### Poisson's ratio, elastic constant C12 and mean nearest-neighbour distance for a set of crystals of four elements

SevenNet-l3i5+D3(BJ) calculations in SevenNet gave the Poisson's ratio, elastic constant C12 and mean nearest-neighbour distance listed here for 17 crystals of four elements.

| crystal | Poisson's ratio | C12 (GPa) | mean nearest-neighbour distance (Å) |
|---|---|---|---|
| Ba2SrNb2O8 (R-3m) | 0.41 | 40.60 | 2.0268 |
| Cd3Hg3Se5S (P3m1) | 0.40 | 45.87 | 2.6389 |
| Zn2AlAgS4 (I-42m) | 0.36 | 68.35 | 2.3077 |
| GaIn3Te2Se2 (P3m1) | 0.34 | 23.08 | 2.7016 |
| BaHgAsF (P4/nmm) | 0.33 | 42.77 | 2.7534 |
| MgHf2CdO6 (R3) | 0.33 | 145.30 | 2.0651 |
| Hf2SiGeO8 (I-4) | 0.33 | 189.32 | 1.7914 |
| Al4Te2SeS (P3m1) | 0.32 | 24.67 | 2.5249 |
| HfZn2SnO6 (R3) | 0.32 | 142.20 | 2.0137 |
| AlGaIn2O6 (P-6m2) | 0.31 | 146.21 | 1.9721 |
| YScAl2O6 (P-3m1) | 0.30 | 133.42 | 1.9231 |
| NaTi2BiO6 (P4mm) | 0.30 | 60.10 | 1.9634 |
| LuScAl2O6 (P-3m1) | 0.29 | 142.23 | 1.9195 |
| HfSnSe3S (P3m1) | 0.28 | 37.79 | 2.6532 |
| TiSnPb2O6 (P4/mmm) | 0.27 | 95.07 | 2.1430 |
| RbNaTa2O6 (P4/mmm) | 0.27 | 80.24 | 2.1557 |
| YSc5In2N8 (R3m) | 0.26 | 119.31 | 2.2797 |

In most pairs of crystals, the one with the higher elastic constant C12 has the smaller mean nearest-neighbour distance. Zn2AlAgS4 goes against this: its elastic constant C12 is higher than that of Ba2SrNb2O8 (68.35 GPa against 40.60 GPa), yet its mean nearest-neighbour distance is larger (2.3077 Å against 2.0268 Å). At the extremes of mean nearest-neighbour distance stand BaHgAsF with 2.7534 Å and Hf2SiGeO8 with 1.7914 Å.